## Calculated minimum optical phonon frequency, mean nearest-neighbour distance and lattice parameter c for crystals with the hcp structure

What follows is a table of minimum optical phonon frequency, mean nearest-neighbour distance and lattice parameter c for 11 crystals with the hcp structure, all of it calculated with PBEsol in SIESTA.

| crystal | min. optical phonon at Γ (cm⁻¹) | mean nearest-neighbour distance (Å) | c (Å) |
|---|---|---|---|
| Ru | 201.2 | 2.635 | 4.2536 |
| Os | 167.0 | 2.672 | 4.3164 |
| Ni | 165.3 | 2.445 | 4.0275 |
| Mg | 137.3 | 3.143 | 5.0980 |
| Li | 135.9 | 3.031 | 4.9727 |
| Sc | 133.0 | 3.169 | 5.0893 |
| Cu | 113.4 | 2.513 | 4.1116 |
| Ag | 75.9 | 2.880 | 4.7207 |
| Zr | 62.8 | 3.154 | 5.1267 |
| Sn | 26.8 | 3.327 | 5.3760 |
| Pt | 22.2 | 2.732 | 4.6837 |

- Crystals with a larger mean nearest-neighbour distance mostly turn out to have a larger lattice parameter c as well.
- The rule does not hold for Sc compared with Mg. Its mean nearest-neighbour distance is larger (3.169 Å versus 3.143 Å), but its lattice parameter c is smaller (5.0893 Å versus 5.0980 Å).
- Sn has the largest mean nearest-neighbour distance here (3.327 Å), while Ni sits at the other end with 2.445 Å.